Table of density and band gap for crystals of space group Amm2

Using the unnamed code with r2SCAN+rVV10, the density and band gap were computed for 17 crystals of space group Amm2. The table below summarises the results.

| crystal | density (g/cm³) | band gap (eV) |
|---|---|---|
| MnCdCu4Sn2S8 | 4.638 | 0.242 |
| AlBPN | 2.254 | 0.000 |
| AlGa3Sb3As | 5.166 | 0.000 |
| ZrWO5 | 5.936 | 0.438 |
| GaInAs2 | 5.511 | 0.393 |
| Ba2TiPbO6 | 7.215 | 1.020 |
| ScNbPb2F6 | 7.010 | 0.000 |
| B2PN | 2.202 | 1.119 |
| Ba2NbBiO6 | 6.718 | 0.431 |
| Ta2Co4Si3Ge | 9.913 | 0.000 |
| InB5P6 | 2.767 | 0.000 |
| PbTiO3 | 8.118 | 2.254 |
| Ca2Ti2SO5 | 3.458 | 2.326 |
| Ca2NbBiO6 | 3.849 | 3.274 |
| Sr2NbBiO6 | 4.246 | 3.360 |
| Pd4Pt2Si3 | 11.718 | 0.000 |
| GaB2PN2 | 3.188 | 1.199 |

The density ranged from 2.202 g/cm³ for B2PN to 11.718 g/cm³ for Pd4Pt2Si3. Knowing the band gap of a crystal in this table gave little indication of its density. Splitting the table gave a mean density of 2.603 g/cm³ for the 4 crystals that contain phosphorus and of 6.423 g/cm³ for the others. Each step down the group in the series Ca2NbBiO6 3.849 g/cm³, Sr2NbBiO6 4.246 g/cm³, Ba2NbBiO6 6.718 g/cm³ brought an increase in the density.